# Crystals of space group Cmcm that contain tungsten and their lattice parameters c

Below you will find 10 crystals of space group Cmcm that contain tungsten. Their lattice parameters c were computed with LDA in VASP. The mean atomic mass in the table is not a calculated result. It follows directly from the formula.

```
crystal  c (Å)  mean atomic mass (u)
WSiSn     4.78                   110
Pt2W      4.50                   191
WSiGe     4.58                    95
Ir2W      4.33                   189
Rh2W      4.29                   130
WB        3.07                    97
TiWSi     4.60                    87
TaWSi     4.57                   131
Ni2W      4.16                   100
PtWSi     4.60                   136
```

Sorting by mean atomic mass does not bring any clear order into lattice parameter c for this set. The lattice parameter c ranges from 3.07 Å for WB up to 4.78 Å for WSiSn. The mean lattice parameter c is 4.63 Å for the 5 crystals that contain silicon and 4.07 Å for all others.